**Results for crystals that contain hafnium: mean nearest-neighbour distance and Fermi velocity**

The values in this table come from PBE calculations in SIESTA and cover the mean nearest-neighbour distance and Fermi velocity of 7 crystals that contain hafnium. The formula alone fixes the mean atomic mass, so this column is not a calculated result.

```json
[
  {"crystal": "LaZrHf2", "structure": "Pmm2", "mean nearest-neighbour distance (Å)": 3.140, "mean Fermi velocity (×10⁵ m/s)": 2.5, "mean atomic mass (u)": 146.8},
  {"crystal": "YZrHf2", "structure": "Pmm2", "mean nearest-neighbour distance (Å)": 3.188, "mean Fermi velocity (×10⁵ m/s)": 2.7, "mean atomic mass (u)": 134.3},
  {"crystal": "HfMoP2", "structure": "Imm2", "mean nearest-neighbour distance (Å)": 2.514, "mean Fermi velocity (×10⁵ m/s)": 3.1, "mean atomic mass (u)": 84.1},
  {"crystal": "HfAg3", "structure": "Cu3Au type", "mean nearest-neighbour distance (Å)": 3.002, "mean Fermi velocity (×10⁵ m/s)": 3.3, "mean atomic mass (u)": 125.5},
  {"crystal": "HfTi", "structure": "R-3m", "mean nearest-neighbour distance (Å)": 3.036, "mean Fermi velocity (×10⁵ m/s)": 3.6, "mean atomic mass (u)": 113.2},
  {"crystal": "HfRh3", "structure": "Cu3Au type", "mean nearest-neighbour distance (Å)": 2.792, "mean Fermi velocity (×10⁵ m/s)": 4.2, "mean atomic mass (u)": 121.8},
  {"crystal": "HfSi", "structure": "Cmmm", "mean nearest-neighbour distance (Å)": 2.724, "mean Fermi velocity (×10⁵ m/s)": 5.1, "mean atomic mass (u)": 103.3}
]
```

- HfMoP2 marks the lower end of the mean nearest-neighbour distance values with 2.514 Å, and YZrHf2 the upper end with 3.188 Å.
- Ranking the crystals by mean nearest-neighbour distance and by mean atomic mass gives broadly similar orders, with a larger mean nearest-neighbour distance usually meaning a higher mean atomic mass.
- Counter to this tendency, the mean atomic mass of YZrHf2 (134.3 u) is lower than that of LaZrHf2 (146.8 u), even though the mean nearest-neighbour distance of YZrHf2 is larger (3.188 Å vs 3.140 Å).